The table lists refractive index, maximum zone-centre phonon frequency without LO shift and formation energy for 6 crystals that contain scandium, calculated with PBE in VASP.

```
crystal    structure  long-wavelength refractive index  max. phonon at Γ, no LO shift (cm⁻¹)  formation energy (eV/atom)
ScNbN2O         Cmmm                               2.6                                 829.2                     -1.8323
CuScO2          P3m1                               2.5                                 585.7                     -2.2086
ScTaPb2O6       Pmm2                               2.5                                 721.1                     -2.3604
ScTaSn2O6       Pmm2                               2.5                                 776.1                     -2.3164
Ba2ScTaO6       Pmm2                               2.2                                 723.4                     -3.1297
ScAlO3           R3c                               2.1                                 674.3                     -3.2342
```

Of all crystals here, ScNbN2O has the highest formation energy and ScAlO3 the lowest. A higher refractive index is mostly found in crystals whose formation energy is higher.